**Calculated values of density and volume per atom for crystals of space group Imm2 that contain tin**

For 20 crystals of space group Imm2 that contain tin, the table gives the density and volume per atom. The values come from calculations with PBEsol, carried out in the unnamed code. The formula alone fixes the mean atomic mass listed in the table.

\begin{tabular}{lrrr}
\hline
crystal & density (g/cm³) & mean atomic mass (u) & volume per atom (Å³) \\
\hline
Si5Ge7Sn2 & 4.6 & 63.30 & 23.089 \\
La3Ag2Au2Sn4 & 9.3 & 136.48 & 24.288 \\
SiSn3 & 5.2 & 96.05 & 30.697 \\
Si2Ge4Sn3C & 5.3 & 71.48 & 22.297 \\
Hf2GeSnO8 & 8.0 & 56.36 & 11.677 \\
SiGeSnPbO8 & 7.1 & 46.22 & 10.779 \\
Si5GeSn2C2 & 4.3 & 47.45 & 18.233 \\
ZrSi2SnC2 & 5.2 & 48.35 & 15.437 \\
Si2Ge3Sn & 4.6 & 65.46 & 23.385 \\
Zn2SnO3 & 6.0 & 49.58 & 13.717 \\
Ag2Au6Sn & 16.0 & 168.47 & 17.489 \\
TiSi2SnC2 & 4.6 & 41.13 & 14.726 \\
HgSnPb2Te4 & 8.3 & 155.51 & 31.221 \\
Si5Sn2C3 & 4.2 & 41.39 & 16.282 \\
Ge3Sn2C & 5.9 & 77.89 & 21.897 \\
Cu2SnTe3 & 6.2 & 104.77 & 27.962 \\
SiSn & 4.5 & 73.40 & 26.791 \\
Ge3Sn3N8 & 7.0 & 49.01 & 11.612 \\
CuAuSn2 & 10.1 & 124.48 & 20.497 \\
Si5Ge2Sn2C & 4.3 & 53.51 & 20.787 \\
\hline
\end{tabular}

The volume per atom is largest for HgSnPb2Te4 (31.221 Å³). It is smallest for SiGeSnPbO8 (10.779 Å³). On the whole, the crystals with the larger volume per atom are also those with the higher mean atomic mass. Si2Ge3Sn and Ag2Au6Sn form an exception. The volume per atom of Si2Ge3Sn (23.385 Å³) is larger than that of Ag2Au6Sn (17.489 Å³). Even so, the mean atomic mass of Si2Ge3Sn (65.46 u) is lower than that of Ag2Au6Sn (168.47 u). A further exception appears when Si5GeSn2C2 is compared with Hf2GeSnO8. Here Si5GeSn2C2 shows the larger volume per atom (18.233 Å³ against 11.677 Å³). Yet its mean atomic mass of 47.45 u is lower than the 56.36 u found for Hf2GeSnO8. CuAuSn2 and Si5Ge2Sn2C have nearly the same volume per atom, 20.497 Å³ and 20.787 Å³. Their mean atomic masses differ clearly, at 124.48 u and 53.51 u.